Calculations with rev-vdW-DF2, run in CP2K 2026.2, supply the formation energy, volume per atom and density of the 17 crystals that contain selenium in the table. The formula alone determines the mean atomic mass, so this column is not a calculated result.

| crystal | structure | mean atomic mass (u) | formation energy (eV/atom) | volume per atom (Å³) | density (g/cm³) |
|---|---|---|---|---|---|
| HfSeS | C2/m | 97 | -1.6093 | 23.619 | 6.8 |
| Hf2Se3S | P-3m1 | 104 | -1.4911 | 24.504 | 7.1 |
| Hf2SeSCl4 | P4/mmm | 76 | -1.4898 | 30.910 | 4.1 |
| Zr4Se3S | Pm-3m | 79 | -1.1677 | 19.820 | 6.6 |
| ZrPtSe3S | P3m1 | 93 | -0.9611 | 23.070 | 6.7 |
| Mo2SeS3 | P2_1/m | 61 | -0.9395 | 18.922 | 5.4 |
| WMo3Se3S5 | Pm | 72 | -0.9099 | 19.092 | 6.3 |
| Zn3Cd2SeS4 | R3m | 63 | -0.7757 | 22.980 | 4.5 |
| Li2NbSe2 | Fmm2 | 53 | -0.6296 | 20.933 | 4.2 |
| In6Se5S | Cm | 93 | -0.5164 | 29.860 | 5.2 |
| Sn4Te2SeS | Pm | 105 | -0.3899 | 31.217 | 5.6 |
| TaSnSe4 | P-6m2 | 103 | -0.3865 | 24.061 | 7.1 |
| GeSnSe2S2 | P2/m | 69 | -0.2836 | 23.654 | 4.8 |
| WSn3Se8 | P-3m1 | 98 | -0.2184 | 25.559 | 6.3 |
| PdPtSe4 | P2_1/c | 103 | -0.1943 | 22.576 | 7.6 |
| GeBi2Te2Se2 | Imm2 | 129 | -0.1187 | 32.421 | 6.6 |
| Hg6Te3Se2S | P3m1 | 148 | -0.1004 | 33.141 | 7.4 |

As a rule, the crystals with the higher mean atomic mass also show the larger volume per atom. Compare PdPtSe4 with Hf2SeSCl4: the mean atomic mass of PdPtSe4, 103 u, exceeds that of Hf2SeSCl4, 76 u, yet the volume per atom of PdPtSe4, 22.576 Å³, is smaller than the 30.910 Å³ of Hf2SeSCl4. The 3 crystals that contain tellurium have a mean volume per atom of 32.260 Å³, the others one of 23.540 Å³. The mean atomic mass hardly separates Sn4Te2SeS from PdPtSe4, at 105 u and 103 u, while the volume per atom does, at 31.217 Å³ and 22.576 Å³. Hg6Te3Se2S has the largest volume per atom in the table, 33.141 Å³, and Mo2SeS3 the smallest, 18.922 Å³.